**Ionisation energy and electron affinity of films that contain indium**

What the table holds is the ionisation energy and electron affinity of 6 films that contain indium, and every value comes from an optB88-vdW calculation run in VASP. Before any of these calculations, the crystal structures had been relaxed with PBEsol, which is another method.

| crystal | crystal structure | film | ionisation energy (eV) | electron affinity (eV) |
|---|---|---|---|---|
| Al2In3SbAs4(010) | Cm | 8.5 Å | 5.220 | 4.157 |
| ScInN2(11-20) | P3m1 | 3.5 Å | 4.753 | 3.297 |
| In3As2P(010) | Imm2 | 12.8 Å | 5.112 | 4.447 |
| GaInSbAs(11-20) | P3m1 | 10.7 Å | 4.991 | 4.298 |
| Sc2InN3(010) | Immm | 9.1 Å | 4.345 | 3.128 |
| Sc5InN6(100) | C2/m | 14.3 Å | 3.751 | 3.612 |

Nothing in the table has an electron affinity above that of In3As2P(010), 4.447 eV, or below that of Sc2InN3(010), 3.128 eV. Broadly, crystals with a larger electron affinity also have a higher ionisation energy, though not every pair follows this. Not every pair fits. With 4.447 eV, In3As2P(010) has a larger electron affinity than Al2In3SbAs4(010) (4.157 eV), and still its ionisation energy of 5.112 eV is lower than that of Al2In3SbAs4(010), 5.220 eV. Split the table into the 3 crystals that contain scandium and the others, and the mean electron affinity is 3.346 eV for the first group and 4.301 eV for the second.